This table gives the density and lattice parameter a of 8 crystals of space group P4_32_12 as calculated with PET-OMat-S in UPET 0.3.1. The mean atomic mass in the table is not a calculated result but follows directly from the formula.

| crystal | density (g/cm³) | a (Å) | mean atomic mass (u) |
|---|---|---|---|
| HgP2 | 6.1 | 5.3664 | 87.51 |
| ZnP2 | 3.5 | 5.1148 | 42.44 |
| CdP2 | 4.0 | 5.3762 | 58.12 |
| C | 3.5 | 3.8136 | 12.01 |
| Cu2S | 6.0 | 4.0820 | 53.05 |
| TeO2 | 5.6 | 4.9762 | 53.20 |
| Ge | 5.6 | 6.0244 | 72.63 |
| SiO2 | 2.2 | 5.0839 | 20.03 |

The mean atomic mass and the density move mostly in the same direction: a higher mean atomic mass usually goes with a higher density. The tendency does not hold for CdP2 compared with Cu2S. With 58.12 u its mean atomic mass is higher than the 53.05 u of Cu2S, while its density of 4.0 g/cm³ is lower than 6.0 g/cm³. The atoms of CdP2 are heavier than those of Cu2S, yet CdP2 is less dense. The reason is the volume per atom, which is 23.976 Å³ for CdP2 and 14.768 Å³ for Cu2S. For ZnP2 3.5 g/cm³, CdP2 4.0 g/cm³, HgP2 6.1 g/cm³, each step down the group brings an increase in density.